Below are the maximum gap near the Fermi level, distance to the site's neighbours and change in volume per atom of 11 niobium-doped crystals. All values come from GFN1-xTB calculations run in tblite 0.8.0.

```
crystal  crystal structure                                                                defect  max. gap near the Fermi level (eV)  mean distance to neighbours (Å)  change in volume (%)
W3MoS8                Pmm2                                            Nb-doped, cell of 24 atoms                               1.246                            2.428                  -0.6
WMoS4                P-6m2    Nb-doped, +2% biaxial strain in the (0001) plane, cell of 24 atoms                               1.164                            2.427                  -0.6
WMoSeS3               P3m1                                            Nb-doped, cell of 24 atoms                               1.052                            2.431                  -0.7
W2MoS6                  Cm                                            Nb-doped, cell of 36 atoms                               1.383                            2.427                  -0.8
WS2               P6_3/mmc                                            Nb-doped, cell of 24 atoms                               1.440                            2.431                  -0.8
W3SeS5                  Cm                                            Nb-doped, cell of 27 atoms                               1.339                            2.444                  -1.1
WSeS                P6_3mc                                            Nb-doped, cell of 24 atoms                               1.181                            2.476                  -1.2
WSe2              P6_3/mmc                                            Nb-doped, cell of 24 atoms                               1.029                            2.522                  -1.4
WMoSe4               P-6m2  Nb-doped, −1.2% biaxial strain in the (0001) plane, cell of 24 atoms                               0.930                            2.518                  -1.5
MoS2              P6_3/mmc                                            Nb-doped, cell of 24 atoms                               0.811                            2.433                  -2.1
WMo3Se8               Pmm2                                            Nb-doped, cell of 24 atoms                               0.923                            2.538                  -2.8
```

Ranked by change in volume per atom, the crystals largely fall in the reverse order in distance to the site's neighbours, but the match is not exact. The tendency does not hold for Nb-doped WSeS and Nb-doped MoS2. Although Nb-doped WSeS has a larger change in volume per atom (-1.2 % against -2.1 %), its distance to the site's neighbours is larger (2.476 Å against 2.433 Å). A mean distance to the site's neighbours of 2.437 Å is found for the 8 crystals that contain sulfur. The other crystals average 2.526 Å.